### Calculated work function and surface energy of films with (11-20) faces that contain nickel

For 18 films with (11-20) faces that contain nickel, the table gives the work function and surface energy as we calculate them with PBE, using CP2K.

```
crystal	crystal structure	film	work function (eV)	surface energy (J/m²)
LuY2Ni3Sb3(11-20)	P3m1	6.7 Å	3.73	1.3
LaNiSnH2(11-20)	P6_3/mmc	8.9 Å	3.84	1.1
NiPdBiSb(11-20)	P3m1	4.1 Å	4.02	0.5
Al5Ni2(11-20)	R-3m	7.1 Å	4.14	1.3
VNiF(11-20)	R3m	3.9 Å	4.14	1.3
Al2Ni(11-20)	P-3m1	7.0 Å	4.15	1.4
Ni(11-20)	hcp	3.7 Å	4.26	2.2
ZnInNiSb(11-20)	P3m1	8.5 Å	4.39	0.7
AlNiCu2(11-20)	P3m1	4.0 Å	4.39	1.6
AlNiCu(11-20)	P3m1	4.0 Å	4.46	1.6
Ni3CuSn2(11-20)	P-6m2	8.6 Å	4.49	0.7
Al3NiCu(11-20)	P3m1	4.1 Å	4.55	1.4
TiNiSi4(11-20)	R-3m	7.3 Å	4.62	1.4
ZnNiSe2(11-20)	R-3m	7.2 Å	4.67	0.5
Al3CoNiAg(11-20)	P3m1	4.2 Å	4.68	1.3
Al3NiPt(11-20)	P3m1	6.2 Å	4.82	1.5
Co2NiSi6(11-20)	P-3m1	7.6 Å	5.06	1.6
Ni2SeS(11-20)	P-6m2	5.4 Å	5.07	0.5
```

Of all entries, Ni2SeS(11-20) shows the largest work function (5.07 eV) and LuY2Ni3Sb3(11-20) the smallest work function (3.73 eV). In this table, surface energy and work function show no clear relation. The 3 crystals that contain antimony have a mean work function of 4.05 eV, the others one of 4.49 eV.